# Formation energy and effective electron mass of crystals of four elements

The formation energy and effective electron mass given here for 13 crystals of four elements are calculated values, obtained with LDA in SIESTA.

| crystal | structure | formation energy (eV/atom) | electron mass (mₑ) |
|---|---|---|---|
| BeAlGaO4 | P2_1/m | -2.779 | 0.42 |
| NaNb2CuO6 | R3 | -2.638 | 0.99 |
| AlGaPbO4 | Cc | -2.324 | 1.05 |
| AuMo2SbO8 | P2 | -1.851 | 1.23 |
| SiSnCO6 | P2 | -1.844 | 0.71 |
| YScInN3 | P3m1 | -1.656 | 0.45 |
| SiGePb2O8 | C2/m | -1.646 | 0.47 |
| Y2AlInN4 | P3m1 | -1.433 | 0.18 |
| Li2H2SeO | Pm | -1.206 | 0.32 |
| KTl2Bi3S6 | C2/m | -0.714 | 0.19 |
| Ga4TeSe2S | P3m1 | -0.532 | 0.10 |
| SiGe3Se4S4 | P1 | -0.402 | 0.52 |
| AlGa2As2P | I-4m2 | -0.397 | 0.09 |

A higher formation energy is in general accompanied by a smaller effective electron mass. The tendency is not followed by SiSnCO6 and BeAlGaO4. Although the formation energy of SiSnCO6 is higher (-1.844 eV/atom against -2.779 eV/atom), its effective electron mass is larger than that of BeAlGaO4 (0.71 mₑ against 0.42 mₑ). AuMo2SbO8 and SiSnCO6 have nearly the same formation energy (-1.851 eV/atom and -1.844 eV/atom), but clearly different values of effective electron mass (1.23 mₑ and 0.71 mₑ).